## Calculated substitution energy and distance to the site's neighbours for oxygen-doped crystals that contain nitrogen

The values in the table are computed ones: the substitution energy and distance to the site's neighbours of 7 oxygen-doped crystals that contain nitrogen, from PBEsol runs in GPAW.

| crystal | crystal structure | defect | substitution energy (eV) | mean distance to neighbours (Å) |
|---|---|---|---|---|
| Si3N4 | I-43d | O-doped, cell of 28 atoms | 0.776 | 1.8266 |
| MoN | P6_3mc | O-doped, cell of 32 atoms | −1.064 | 2.2211 |
| Si3Ge3N8 | Cc | O-doped, cell of 28 atoms | −0.255 | 1.8974 |
| SiGe5N8 | Pm | O-doped, cell of 28 atoms | −0.426 | 1.9132 |
| AlB5N6 | R3 | O-doped, cell of 48 atoms | 1.252 | 1.5731 |
| ZrN | rock salt | O-doped, cell of 32 atoms | −1.425 | 2.3544 |
| ScInN2 | P4/mmm | O-doped, cell of 32 atoms | −2.536 | 2.3328 |

If you compare two crystals from the table, the one with the larger distance to the site's neighbours usually has the lower substitution energy. Compare O-doped ZrN with O-doped ScInN2. Although O-doped ZrN has a larger distance to the site's neighbours (2.3544 Å versus 2.3328 Å), its substitution energy is higher (−1.425 eV versus −2.536 eV). The distance to the site's neighbours spans the range from 1.5731 Å for O-doped AlB5N6 to 2.3544 Å for O-doped ZrN. We treat the defects as neutral, and the defect energies assume that atoms are exchanged with the pure elements.